# Table of bulk modulus and transverse speed of sound for crystals of space group Amm2

The table lists bulk modulus and transverse speed of sound for 15 crystals of space group Amm2, calculated at the PET-OMAD-S level with UPET 0.3.1.

<table>
<tr><th>crystal</th><th>bulk modulus (GPa)</th><th>transverse speed of sound (km/s)</th></tr>
<tr><td>GePb4C3</td><td>68</td><td>1.8</td></tr>
<tr><td>Mg4TeSe2S</td><td>44</td><td>1.9</td></tr>
<tr><td>Al2In2BiAs3</td><td>52</td><td>2.1</td></tr>
<tr><td>CsK5S6</td><td>19</td><td>2.1</td></tr>
<tr><td>Al2In2Sb3As</td><td>50</td><td>2.2</td></tr>
<tr><td>Ca2GaIn</td><td>34</td><td>2.4</td></tr>
<tr><td>Zr2GaSb</td><td>105</td><td>2.4</td></tr>
<tr><td>Ca2AlSb</td><td>40</td><td>2.6</td></tr>
<tr><td>Ti2VPd3Ge3</td><td>162</td><td>2.7</td></tr>
<tr><td>W2SiGe3</td><td>193</td><td>3.5</td></tr>
<tr><td>TiW2CN2</td><td>320</td><td>3.8</td></tr>
<tr><td>HfSi3C4</td><td>184</td><td>4.0</td></tr>
<tr><td>ZrNb3CN3</td><td>266</td><td>4.2</td></tr>
<tr><td>ZrSi3C4</td><td>180</td><td>4.6</td></tr>
<tr><td>TiSi3C4</td><td>194</td><td>5.6</td></tr>
</table>

TiSi3C4 has the highest transverse speed of sound in the table (5.6 km/s), and GePb4C3 has the lowest transverse speed of sound (1.8 km/s). In general, the transverse speed of sound is higher where the bulk modulus is higher. Compare GePb4C3 with Ca2GaIn: the bulk modulus is 68 GPa against 34 GPa, while the transverse speed of sound is 1.8 km/s against 2.4 km/s, so the transverse speed of sound of GePb4C3 is lower despite its higher bulk modulus.